We calculated the band gap, electron affinity and ionisation energy of 6 films that contain calcium with PBE+D3, using CP2K 2026.2, and collect the results in the table below. The geometries underlying these results were relaxed with PBE in a preceding step.

| crystal | crystal structure | film | band gap (eV) | electron affinity (eV) | ionisation energy (eV) |
|---|---|---|---|---|---|
| BaCa2F6(010) | Immm | 8.7 Å | 4.98 | 2.069 | 7.05 |
| CaH2(100) | Pnma | 5.9 Å | 3.32 | 2.409 | 5.73 |
| CaZn2As2(11-20) | P-3m1 | 4.2 Å | 1.53 | 3.184 | 4.71 |
| CaCd2As2(11-20) | P-3m1 | 4.5 Å | 1.08 | 3.650 | 4.73 |
| Ca2NF(11-20) | R-3m | 7.1 Å | 0.99 | 1.868 | 2.86 |
| CaGa2P2(11-20) | P6_3/mmc | 3.9 Å | 0.67 | 3.156 | 3.83 |

For the majority of entries, a crystal whose ionisation energy is higher than that of another also has a larger band gap. This trend is not without exceptions. CaCd2As2(11-20) has a higher ionisation energy than CaZn2As2(11-20) (4.73 eV against 4.71 eV), yet its band gap is smaller (1.08 eV against 1.53 eV). The band gap ranges from 0.67 eV for CaGa2P2(11-20) to 4.98 eV for BaCa2F6(010).